# Calculated density and band gap for crystals that contain zinc

For 10 crystals that contain zinc, the density and band gap given below were obtained from PBE calculations performed in the unnamed code.

| crystal | structure | density (g/cm³) | band gap (eV) |
|---|---|---|---|
| ZnCd3SO | P6mm | 3.72 | 0.00 |
| Zn3S2 | Fmm2 | 4.27 | 0.00 |
| MgZn4O | P6/mmm | 5.43 | 0.00 |
| Zn3SnO | Pm-3m | 6.62 | 0.00 |
| ZnFe2 | cubic Laves | 7.72 | 0.00 |
| ZnCd3Se3S | R3m | 5.14 | 0.70 |
| Zn2CdTe3 | P3m1 | 5.46 | 0.71 |
| MgZn3O4 | P4/mmm | 5.89 | 1.14 |
| Zn2Be3Se5 | Imm2 | 4.67 | 2.38 |
| Mg3Zn2O5 | Immm | 4.79 | 2.53 |

No clear relation between density and band gap is apparent in this table.